Electron affinity, band gap and ionisation energy across films with (010) faces

The table lists electron affinity, band gap and ionisation energy for 6 films with (010) faces. All values were calculated with PBE+D3 in GPAW 26.7.0. Before these calculations, each structure was relaxed with PBEsol.

```
crystal           crystal structure    film  electron affinity (eV)  band gap (eV)  ionisation energy (eV)
GaInN2(010)                  Pmc2_1  11.7 Å                     4.5           0.58                   5.107
Al3Ga2As3P2(010)                 Cm   7.9 Å                     4.2           1.17                   5.372
GeTe2O6(010)                 P2_1/c  13.8 Å                     4.0           2.43                   6.438
AlGaInSb3(010)                   Cm  19.9 Å                     3.8           0.62                   4.417
AlGaPN(010)                      Cm   3.5 Å                     3.1           2.69                   5.790
Li2AlGaO4(010)                 C2/m   5.7 Å                     3.0           3.09                   6.109
```

The largest band gap belongs to Li2AlGaO4(010) (3.09 eV), and the smallest band gap to GaInN2(010) (0.58 eV). Crystals with a larger electron affinity tend to have a smaller band gap. Compare Al3Ga2As3P2(010) with AlGaInSb3(010). The electron affinity is 4.2 eV for Al3Ga2As3P2(010) and 3.8 eV for AlGaInSb3(010). The band gap is 1.17 eV and 0.62 eV. So Al3Ga2As3P2(010) has the larger electron affinity and yet the larger band gap.